We look at the minimum direct gap, ionisation energy and electron affinity of 7 films with (001) faces. The numbers are calculated, not measured. The method is r2SCAN, and the program is GPAW.

```
crystal,crystal structure,film,minimum direct gap (eV),ionisation energy (eV),electron affinity (eV)
YNbO4(001),P2/c,10.5 Å,4.037,7.5,3.6
Si(001),diamond,"6.8 Å, H-capped",1.927,5.5,3.5
LiAgCl2(001),–,"11 Å, Li at the surface",3.814,5.7,3.1
MgS(001),rock salt,15.5 Å,3.796,5.7,2.2
MgHf2O5(001),Cmcm,5.2 Å,4.239,5.7,1.8
BaO2(001),I4/mmm,10.1 Å,2.790,4.6,1.8
Y2HfO5(001),Cmcm,5.4 Å,3.257,4.2,1.1
```

The minimum direct gap is largest for MgHf2O5(001) (4.239 eV). It is smallest for Si(001) (1.927 eV). A larger minimum direct gap usually means a higher ionisation energy in this table. The link is a tendency, not an exact one. An exception appears with Y2HfO5(001) and Si(001). Of the two, Y2HfO5(001) has the larger minimum direct gap: 3.257 eV versus 1.927 eV. Its ionisation energy, however, is lower: 4.2 eV versus 5.5 eV.